### Surface energy and mean nearest-neighbour distance of films with (11-20) faces

We report the surface energy and mean nearest-neighbour distance of 11 films with (11-20) faces, calculated at the SevenNet-0 level with SevenNet 0.13.0.

```
crystal           crystal structure    film  surface energy (J/m²)  mean nearest-neighbour distance (Å)
Ti2O(11-20)               CdI2 type   5.9 Å                  1.584                               2.0291
YGa2(11-20)                  P6/mmm   8.5 Å                  1.065                               2.6993
MgZn2Te3(11-20)                P3m1   8.7 Å                  0.237                               2.6565
BaPbS2(11-20)                  R-3m   4.3 Å                  0.283                               2.7470
Ga3AlAs4(11-20)                P3m1   6.0 Å                  0.496                               2.4576
CdHgSeS(11-20)                  R3m   4.3 Å                  0.152                               2.5222
Bi(11-20)                      R-3m  11.5 Å                  0.240                               3.0636
ZrHfCN(11-20)                   R3m   6.5 Å                  2.520                               2.1452
LuZnCuAs2(11-20)               P3m1   6.0 Å                  0.819                               2.5074
GaAlP2(11-20)                  P3m1   7.8 Å                  0.714                               2.3426
AlB2(11-20)                  P6/mmm   9.0 Å                  1.434                               1.9122
```

In this set, the surface energy spans 0.152 J/m² (CdHgSeS(11-20)) to 2.520 J/m² (ZrHfCN(11-20)). The surface energy and the mean nearest-neighbour distance broadly move in opposite directions: where the surface energy is higher, the mean nearest-neighbour distance is mostly smaller. YGa2(11-20) and Ga3AlAs4(11-20) go against this trend: YGa2(11-20) has the higher surface energy of the two (1.065 J/m² against 0.496 J/m²), yet its mean nearest-neighbour distance is larger (2.6993 Å against 2.4576 Å). Likewise, BaPbS2(11-20) combines a higher surface energy than CdHgSeS(11-20) (0.283 J/m² compared with 0.152 J/m²) with a mean nearest-neighbour distance that is larger (2.7470 Å compared with 2.5222 Å).